**Overview of the calculated Young's modulus, volume per atom and elastic constant C44 of crystals of two elements**

The Young's modulus, volume per atom and elastic constant C44 reported here for 15 crystals of two elements are calculated values. They were obtained with UPET 0.3.1, using PET-MAD-S 1.6.

| crystal | structure | Young's modulus (GPa) | volume per atom (Å³) | C44 (GPa) |
|---|---|---|---|---|
| TaIr3 | Cu3Au type | 499.3 | 14.87 | 240.7 |
| SO3 | R-3c | 498.0 | 7.63 | 283.4 |
| NbB2 | P6/mmm | 381.0 | 9.32 | 195.8 |
| Ta4Al3 | P6/mmm | 280.0 | 16.45 | 96.7 |
| ZrS | WC type | 241.5 | 18.11 | 130.2 |
| NbBi | I4_1md | 161.9 | 23.05 | 57.4 |
| YCd | CsCl type | 81.0 | 26.11 | 44.6 |
| LiGa2 | P6/mmm | 68.6 | 16.72 | 15.3 |
| Th2Sn | I4/mcm | 68.3 | 30.46 | 41.5 |
| Li9Ge4 | P6_3/mmc | 62.8 | 15.55 | 21.4 |
| ZnAu | CsCl type | 55.7 | 15.60 | 48.1 |
| YTe | rock salt | 46.3 | 29.13 | 3.5 |
| Ge5Pb3 | R3m | 33.6 | 28.85 | 10.3 |
| Al2In | CdI2 type | 31.8 | 19.16 | 7.5 |
| LiPb | CsCl type | 28.1 | 22.28 | 11.3 |

The highest elastic constant C44 in the table is found for SO3, at 283.4 GPa, and the lowest for YTe, at 3.5 GPa. Where the elastic constant C44 is higher, the Young's modulus is mostly higher too. One deviation from the trend is found when ZnAu is compared with LiGa2: with a higher elastic constant C44 (48.1 GPa against 15.3 GPa), ZnAu nevertheless has a Young's modulus that is lower (55.7 GPa against 68.6 GPa). Among the crystals in the table, 3 contain lithium. Their mean elastic constant C44 is 16.0 GPa, while that of the others is 96.6 GPa.